For each of 10 crystals that contain fluorine, the table gives longitudinal speed of sound and band gap. Values are results of PBE calculations carried out with GPAW.

```
crystal           structure  longitudinal speed of sound (km/s)  band gap (eV)
NiF2               P4_2/mnm                               5.905          1.292
Rb2CdHgF6             Fm-3m                               3.755          1.782
RbKMn2F6              Fm-3m                               5.136          2.535
Na4Br3F               Pm-3m                               3.609          4.180
Na2BrF               P4/mmm                               4.002          4.483
LaOF           half-Heusler                               5.528          4.836
AlInF6                  R-3                               4.277          5.139
CsSrF3     cubic perovskite                               3.972          6.208
Rb2NaYF6              Fm-3m                               4.095          6.522
NaYF4                  R-3m                               4.912          6.789
```

In this table the longitudinal speed of sound is highest for NiF2 and lowest for Na4Br3F, with values of 5.905 km/s and 3.609 km/s. Within this set, the longitudinal speed of sound does not follow the band gap in any evident way. PBE generally gives band gaps below the measured ones.